For 8 films that contain selenium I computed the mean nearest-neighbour distance and electron affinity using PBEsol as implemented in VASP. The values are collected below.

| crystal | crystal structure | film | mean nearest-neighbour distance (Å) | electron affinity (eV) |
|---|---|---|---|---|
| ZnCdSe2(010) | Cm | 10.3 Å | 2.46 | 4.2 |
| CdSe(11-20) | wurtzite | 6.5 Å | 2.59 | 4.1 |
| Zn3TeSeS(100) | Imm2 | 6.1 Å | 2.38 | 3.8 |
| Gd2SeO2(101) | I4/mmm | 7.3 Å | 2.32 | 2.4 |
| Zn5Te2Se3(100) | Imm2 | 6.2 Å | 2.44 | 3.8 |
| Zn2BeSeS2(11-20) | P3m1 | 3.7 Å | 2.15 | 3.0 |
| SnPbSe2(11-20) | R-3m | 8.5 Å | 2.79 | 3.8 |
| Te5Se(100) | C2 | 5.9 Å | 2.90 | 5.0 |

There is a tendency for the mean nearest-neighbour distance to be larger in crystals whose electron affinity is larger, but it does not hold for every pair. ZnCdSe2(010) does not fit this: its electron affinity is larger than that of SnPbSe2(11-20) (4.2 eV against 3.8 eV), yet its mean nearest-neighbour distance is smaller (2.46 Å against 2.79 Å). Te5Se(100) has the largest mean nearest-neighbour distance in the table, 2.90 Å, and Zn2BeSeS2(11-20) the smallest, 2.15 Å.